### Calculated formation energy and effective electron mass across crystals that contain oxygen

In what follows, 13 crystals that contain oxygen are compared by their formation energy and effective electron mass, all calculated with RPBE in SIESTA.

| crystal | structure | formation energy (eV/atom) | electron mass (mₑ) |
|---|---|---|---|
| Mg2C2S3O3 | C2 | -1.033 | 2.5 |
| Sc2TaNbO8 | P2 | -3.051 | 2.0 |
| LiPtClO6 | P312 | -0.036 | 1.6 |
| Si6GeSnO16 | C2 | -2.228 | 1.2 |
| HfTi2SnO8 | Imm2 | -2.614 | 0.7 |
| Si2SnO6 | C2 | -2.074 | 0.7 |
| SiGeO4 | C222_1 | -1.891 | 0.6 |
| HfSiO4 | F-43m | -2.869 | 0.5 |
| Y2O3 | R-3c | -3.462 | 0.5 |
| LiZrHfBiO6 | I-4 | -2.455 | 0.5 |
| Al2O3 | R-3c | -2.819 | 0.4 |
| Zn2SiO4 | spinel | -1.779 | 0.3 |
| MgZn3Cd2O6 | Cm | -1.445 | 0.2 |

Across these crystals, the effective electron mass does not follow the formation energy in any evident way.